Density of states near the Fermi level, density, formation energy and mean nearest-neighbour distance of crystals that contain iridium

For 11 crystals that contain iridium, the density of states near the Fermi level, density, formation energy and mean nearest-neighbour distance were calculated with PBE in VASP 6.6.1 and collected in the table below.

| crystal | structure | DOS within 0.2 eV of the Fermi level (states/eV per atom) | density (g/cm³) | formation energy (eV/atom) | mean nearest-neighbour distance (Å) |
|---|---|---|---|---|---|
| ZrIr | CsCl type | 0.923 | 13.040 | -0.7978 | 2.86 |
| IrTeSe | Pmn2_1 | 0.821 | 9.899 | -0.2154 | 2.58 |
| CoNiIrSi6 | Imm2 | 0.274 | 6.348 | -0.4608 | 2.34 |
| Pd2PtIrSi4 | Pm | 0.236 | 9.864 | -0.6407 | 2.43 |
| Ir3Sn2S2 | R-3m | 0.383 | 11.238 | -0.2631 | 2.48 |
| RhIr2 | CdI2 type | 1.054 | 18.799 | -0.0154 | 2.73 |
| GaIr3 | P6_3/mmc | 0.984 | 18.375 | -0.0317 | 2.71 |
| Al3NiRhIr | P4mm | 0.438 | 9.152 | -0.8853 | 2.56 |
| AuIrGe2 | Pmn2_1 | 0.337 | 12.809 | -0.0911 | 2.51 |
| Ni3IrSi2 | P-3m1 | 0.410 | 10.065 | -0.5071 | 2.38 |
| PtIrSiGe | Pm | 0.159 | 12.948 | -0.5758 | 2.46 |

Crystals with a higher density tended to have a larger mean nearest-neighbour distance as well. The tendency did not hold for PtIrSiGe and IrTeSe. With a higher density (12.948 g/cm³ against 9.899 g/cm³), PtIrSiGe nevertheless had the smaller mean nearest-neighbour distance of the two (2.46 Å against 2.58 Å). Ni3IrSi2 and Al3NiRhIr likewise did not follow the tendency: with 10.065 g/cm³ against 9.152 g/cm³, Ni3IrSi2 had the higher density, while its mean nearest-neighbour distance was smaller, at 2.38 Å against 2.56 Å for Al3NiRhIr. Whether every one of these crystals can be made was not shown by these calculations. Some of them exist only on paper.